# Calculated maximum shift of a host atom and outward shift of the neighbours for point defects in crystals that contain gold

This table contains calculated values of maximum shift of a host atom and outward shift of the neighbours for 14 point defects in crystals that contain gold. The calculations used PBEsol and were carried out in VASP.

| crystal | crystal structure | defect | max. shift of a host atom (Å) | mean outward shift of neighbours (Å) |
|---|---|---|---|---|
| Rb2KAu3Sb2 | R-3m | Au vacancy, cell of 31 atoms | 0.5 | 0.327 |
| CsAuSe | Cmcm | Au vacancy, cell of 23 atoms | 0.4 | 0.117 |
| Li2AlAuAs2 | R3m | Li vacancy (4-fold site), cell of 23 atoms | 0.3 | -0.317 |
| AlGa7Au4 | Amm2 | Au vacancy (next to 2 Al and 6 Ga), cell of 23 atoms | 0.3 | -0.193 |
| CuAuSn | I4/mmm | Au vacancy, cell of 29 atoms | 0.3 | -0.106 |
| In2Au2BiSb | P-4m2 | In vacancy (site 1 of 2), cell of 23 atoms | 0.2 | 0.059 |
| Y2CuAuSb4 | P-4m2 | Au-on-Sb antisite (site 3 of 3), cell of 32 atoms | 0.2 | -0.178 |
| YAuSn | P6_3mc | Y-on-Au antisite, cell of 36 atoms | 0.2 | -0.039 |
| In3Au2Sb | R3m | Sb-on-Au antisite (next to 5 In and 3 Sb), +2% biaxial strain in the (0001) plane, cell of 24 atoms | 0.2 | 0.150 |
| InAgAu3 | P3m1 | Au-on-Ag antisite, cell of 30 atoms | 0.2 | -0.004 |
| BaAu2 | P6/mmm | Au vacancy, cell of 35 atoms | 0.1 | -0.075 |
| AuPd | R-3m | Pd vacancy, +1% biaxial strain in the (0001) plane, cell of 31 atoms | 0.1 | -0.026 |
| Zr3Au | Pm-3n | Au vacancy, cell of 31 atoms | 0.0 | 0.033 |
| LiInCuAu | F-43m | Cu-on-Li antisite, cell of 32 atoms | 0.0 | -0.016 |

Of all entries, the Au vacancy in Rb2KAu3Sb2 has the largest outward shift of the neighbours, 0.327 Å, and the Li vacancy in Li2AlAuAs2 the smallest, -0.317 Å. Sorting the entries by outward shift of the neighbours does not produce any recognizable order in maximum shift of a host atom. The 4 crystals that contain antimony have a mean outward shift of the neighbours of 0.089 Å. The others have a mean of -0.063 Å.